## Calculated distance to the site's neighbours, gap between filled and empty levels, maximum atomic spin moment and change in volume per atom of point defects in crystals that contain oxygen

For 12 point defects in crystals that contain oxygen, we calculated the distance to the site's neighbours, gap between filled and empty levels, maximum atomic spin moment and change in volume per atom with r2SCAN, using the unnamed code, and the results are collected in the table below.

\begin{tabular}{lrrrrrr}
\hline
crystal & crystal structure & defect & mean distance to neighbours (Å) & gap between filled and empty levels (eV) & max. spin moment of an atom (μB) & change in volume (\%) \\
\hline
Y2O3 & C2/m & Gd-doped, cell of 45 atoms & 2.386 & 4.55 & 6.909 & 0.31 \\
LiNbO3 & R3c & Cd-doped, cell of 40 atoms & 2.221 & 0.62 & 0.752 & 2.44 \\
YAlO3 & Pnma & 4.17\% P & 2.215 & 1.08 & 0.382 & 4.46 \\
AlGaO3 & Cc & P-doped, cell of 40 atoms & 2.270 & 1.77 & 0.363 & 2.41 \\
MgRh2O4 & spinel & Cu-doped, cell of 56 atoms & 2.031 & 0.00 & 0.288 & -0.12 \\
ZrSiO4 & I4\_1/amd & Sb-doped, cell of 48 atoms & 2.243 & 0.49 & 0.271 & 0.51 \\
La2O3 & P-3m1 & Cd-doped, cell of 45 atoms & 2.647 & 0.00 & 0.176 & -0.16 \\
LiTaO3 & R3c & 25\% Te & 2.052 & 0.04 & 0.165 & 1.24 \\
Bi2O3 & P31c & Ge-doped, cell of 40 atoms & 1.801 & 1.16 & 0.137 & 0.52 \\
LuVO4 & I4\_1/a & Ge-doped, cell of 24 atoms & 1.768 & 0.00 & 0.128 & 0.01 \\
MgO2 & Pa-3 & Sc-doped, cell of 48 atoms & 2.112 & 0.00 & 0.123 & 1.39 \\
Lu3GaO6 & R-3 & Cd-doped, cell of 40 atoms & 2.198 & 0.00 & 0.101 & 2.40 \\
\hline
\end{tabular}

Among these crystals, Gd-doped Y2O3 has the largest maximum atomic spin moment at 6.909 μB, while Cd-doped Lu3GaO6 has the smallest at 0.101 μB. In general, the gap between filled and empty levels is larger where the maximum atomic spin moment is larger, although the trend is not strict.

Compare Cu-doped MgRh2O4 with Ge-doped Bi2O3. The maximum atomic spin moment is larger for Cu-doped MgRh2O4 (0.288 μB against 0.137 μB), but the gap between filled and empty levels of Cu-doped MgRh2O4 is smaller (0.00 eV against 1.16 eV). The comparison of Cd-doped LiNbO3 with P-doped AlGaO3 departs from the tendency as well, since Cd-doped LiNbO3 has the larger maximum atomic spin moment, 0.752 μB compared with 0.363 μB, while its gap between filled and empty levels is smaller, at 0.62 eV against 1.77 eV.